## A table of computed longitudinal speed of sound and transverse speed of sound for crystals that contain tantalum

We calculated the longitudinal speed of sound and transverse speed of sound of 15 crystals that contain tantalum with SevenNet-0. The runs were done in SevenNet 0.13.0. The table below collects the results.

| crystal | longitudinal speed of sound (km/s) | transverse speed of sound (km/s) |
|---|---|---|
| TaMoN2 (P-3m1) | 6.7 | 3.3 |
| Ti2TaPd3SiGe2 (Pm) | 4.6 | 1.8 |
| Li2TaSbO6 (R-3) | 6.4 | 3.8 |
| TaInO2 (P-6m2) | 4.0 | 1.6 |
| Hf2Ti3TaN6 (Cm) | 6.5 | 3.2 |
| MgTa2O6 (P-42_1m) | 6.0 | 3.3 |
| TaNbC (R3m) | 5.4 | 2.4 |
| Ta2CrC3 (Immm) | 6.2 | 3.2 |
| TaCrC2 (R-3m) | 6.0 | 3.0 |
| TaNbMoP3 (R3) | 5.9 | 3.0 |
| TaAuO4 (P2/c) | 3.0 | 1.5 |
| TaNbSiC (R3m) | 5.6 | 2.7 |
| Ba4TiTa2FeO12 (I4/mmm) | 5.6 | 3.1 |
| TaW2CN2 (Cm) | 5.6 | 2.7 |
| TiTaCo6 (P4/mmm) | 5.2 | 2.4 |

- We observe a positive trend between the longitudinal speed of sound and the transverse speed of sound. Exceptions may occur.
- The trend does not hold for Hf2Ti3TaN6 and MgTa2O6. Hf2Ti3TaN6 has a longitudinal speed of sound of 6.5 km/s, which is higher than the 6.0 km/s of MgTa2O6. Its transverse speed of sound of 3.2 km/s is still lower than the 3.3 km/s of MgTa2O6.
- The longitudinal speed of sound spans from 3.0 km/s for TaAuO4 to 6.7 km/s for TaMoN2.
- Averaged over the 3 crystals that contain nitrogen, the longitudinal speed of sound is 6.3 km/s. The other crystals give a mean of 5.3 km/s.